The following data cover 12 crystals that contain niobium. Their density and volume per atom were calculated with GFN1-xTB, using tblite 0.8.0. The column of mean atomic mass follows directly from each formula rather than from the calculations.

| crystal | structure | density (g/cm³) | volume per atom (Å³) | mean atomic mass (u) |
|---|---|---|---|---|
| NbSi4C5 | R3m | 3.7 | 11.8 | 27 |
| Nb3CoS6 | P6_322 | 5.8 | 15.3 | 53 |
| NbW7 | C2/m | 17.1 | 16.7 | 172 |
| NbW3S8 | P6_3/mmc | 7.4 | 16.8 | 75 |
| NbW3S8 | Pmm2 | 7.4 | 16.9 | 75 |
| NbW7 | Cmmm | 16.9 | 16.9 | 172 |
| NbMoS4 | P-6m2 | 5.2 | 17.0 | 53 |
| NbMo3S8 | Imm2 | 5.1 | 17.3 | 53 |
| Ti2NbMoS8 | C2/m | 4.3 | 17.5 | 45 |
| NbMo3Se2S6 | Pm | 5.7 | 17.7 | 61 |
| Nb7Au | Im-3m | 9.9 | 17.8 | 106 |
| Zr2HfNbS8 | C222 | 4.4 | 22.3 | 59 |

There is no evident connection here between volume per atom and density. For each crystal the density follows from the mean atomic mass and the volume per atom: the former in u divided by the latter in Å³, times 1.6605, gives g/cm³. The largest volume per atom in the table belongs to Zr2HfNbS8, at 22.3 Å³, and the smallest to NbSi4C5, at 11.8 Å³.